### Results for point defects in crystals that contain aluminium: outward shift of the neighbours and maximum atomic spin moment

The following table contains calculated values of the outward shift of the neighbours and maximum atomic spin moment for 15 point defects in crystals that contain aluminium. The calculations were performed in the unnamed plane-wave code with PBEsol.

| crystal | crystal structure | defect | mean outward shift of neighbours (Å) | max. spin moment of an atom (μB) |
|---|---|---|---|---|
| TbAl4 | Imma | Al vacancy (6-fold site), cell of 29 atoms | -0.15 | 5.928 |
| MnAlFeAu | F-43m | Au vacancy, cell of 31 atoms | -0.26 | 3.020 |
| MnAl2Ni | P4/mmm | Mn-on-Ni antisite, cell of 32 atoms | 0.04 | 2.138 |
| NbAlCo2 | Heusler | Nb vacancy, cell of 31 atoms | 0.05 | 0.824 |
| Al6CoNiRu4 | Cmmm | Al vacancy (8-fold site), cell of 35 atoms | -0.07 | 0.794 |
| TaVAl2O8 | Cm | Al vacancy (site 1 of 2), cell of 35 atoms | 0.13 | 0.487 |
| ScAlIn2O6 | P-6m2 | Sc vacancy, cell of 39 atoms | 0.07 | 0.485 |
| Sc3AlIn2N6 | P31m | Sc vacancy, cell of 35 atoms | 0.16 | 0.482 |
| Sc2AlInO6 | R3 | In vacancy, cell of 39 atoms | 0.15 | 0.454 |
| Al4SnO8 | C2/m | Al vacancy (4-fold site), cell of 38 atoms | 0.14 | 0.446 |
| Na7Al3O8 | P-1 | Na vacancy (site 4 of 7), cell of 35 atoms | 0.20 | 0.190 |
| AlIn2Cu3O6 | C2/m | Cu vacancy (4-fold site), cell of 35 atoms | 0.05 | 0.140 |
| ScAlN2 | Pna2_1 | N vacancy (site 1 of 2), cell of 31 atoms | -0.03 | 0.101 |
| GaAlSb2 | P3m1 | Al vacancy (site 3 of 3), cell of 35 atoms | -0.33 | 0.086 |
| AlGa2N3 | Imm2 | N vacancy (next to 1 Al and 3 Ga), cell of 29 atoms | -0.06 | 0.054 |

Comparing outward shift of the neighbours with maximum atomic spin moment across the table does not reveal a consistent trend. Of the crystals in the table, the Al vacancy in TbAl4 has the largest maximum atomic spin moment, at 5.928 μB, and the N vacancy in AlGa2N3 has the smallest, at 0.054 μB.